We calculated band gap, effective electron mass and effective hole mass for 16 crystals that contain arsenic. All values come from PBEsol+D3(BJ) calculations carried out in GPAW 26.7.0. The crystal structures used here had been relaxed beforehand with PBE.

| crystal | structure | band gap (eV) | electron mass (mₑ) | hole mass (mₑ) |
|---|---|---|---|---|
| AlIn2As2P | Cm | 0.40 | 0.04 | 0.082 |
| AlGaSbAs | I2_12_12_1 | 0.54 | 0.04 | 0.097 |
| ZnGeAsP | I2_12_12_1 | 0.52 | 0.04 | 0.094 |
| Al2GaIn2As4P | Cm | 0.47 | 0.04 | 0.102 |
| Al2In2SbAs2P | C2 | 0.48 | 0.05 | 0.096 |
| Ga2AsP | Cm | 0.80 | 0.05 | 0.119 |
| Al2Ga2InAs4P | Cm | 0.65 | 0.05 | 0.126 |
| Al2Ga3As4P | Cm | 0.98 | 0.07 | 0.149 |
| Al2SbAs | R3m | 0.32 | 0.08 | 0.170 |
| Al3SbAs2 | Cm | 0.58 | 0.09 | 0.199 |
| GaAl3As4 | Pm | 1.00 | 0.10 | 0.206 |
| AlGa2AsP2 | P3m1 | 1.19 | 0.14 | 0.200 |
| SrMg2As2 | P-3m1 | 1.29 | 0.35 | 0.239 |
| MgSiAs2 | Pna2_1 | 1.34 | 0.37 | 0.248 |
| Au2BiAsO8 | C2 | 1.13 | 1.46 | 4.210 |
| Au2AsPO8 | C2 | 1.64 | 2.95 | 2.533 |

The effective hole mass ranges from 0.082 mₑ for AlIn2As2P to 4.210 mₑ for Au2BiAsO8. As a rule, though not without exceptions, the effective electron mass is larger for crystals whose effective hole mass is larger. The comparison of Al2GaIn2As4P with Al2In2SbAs2P runs against the tendency: the effective hole mass of Al2GaIn2As4P is larger (0.102 mₑ against 0.096 mₑ), whereas its effective electron mass is smaller (0.04 mₑ against 0.05 mₑ). Separating the table into crystals that contain aluminium and those that do not gives mean effective hole masses of 0.143 mₑ for the 10 in the first group and 1.240 mₑ for the rest.